# Densities of states near the Fermi level of crystals of space group P3m1

For 18 crystals of space group P3m1 we calculated the densities of states near the Fermi level with LDA in SIESTA, and the results are gathered in the table below. Before these calculations, all structures were relaxed with PBE. While the other values are calculated, the mean atomic mass is read off from the composition given by the formula. Calculations of this kind do not tell us whether all of these crystals can actually be made, and some of them exist only on paper.

```
crystal     mean atomic mass (u)  DOS within 0.2 eV of the Fermi level (states/eV per atom)
MgCd2GeO4                   48.2                                                       0.11
Nb2Si3C5                    33.0                                                       0.40
PtTeSe                     133.9                                                       0.34
AlPt                       111.0                                                       0.39
Ta2Si3C5                    50.6                                                       0.30
MnCoTeSe                    80.1                                                       1.03
Co2AgRh                     82.2                                                       0.87
GeSn2C                      80.5                                                       0.16
NbSiC2                      36.3                                                       0.25
SiGe2Pb                     95.1                                                       0.15
Si2Ge2PbC                   70.1                                                       0.28
Ta3NbC2N2                   86.0                                                       0.60
AlAg                        67.4                                                       0.29
NiRhRu2                     90.9                                                       1.28
NbMo2CN2                    54.1                                                       0.33
PtSiSnC                     88.5                                                       0.42
TaNbC                       95.3                                                       0.31
GaIn2SbAs2                  95.2                                                       0.08
```

The highest density of states near the Fermi level in the table belongs to NiRhRu2 (1.28 states/eV per atom), and the lowest to GaIn2SbAs2 (0.08 states/eV per atom). No clear trend links the mean atomic mass to the density of states near the Fermi level in the data shown here. Averaged over the 4 crystals that contain germanium, the density of states near the Fermi level is 0.18 states/eV per atom, compared with 0.49 states/eV per atom for the rest.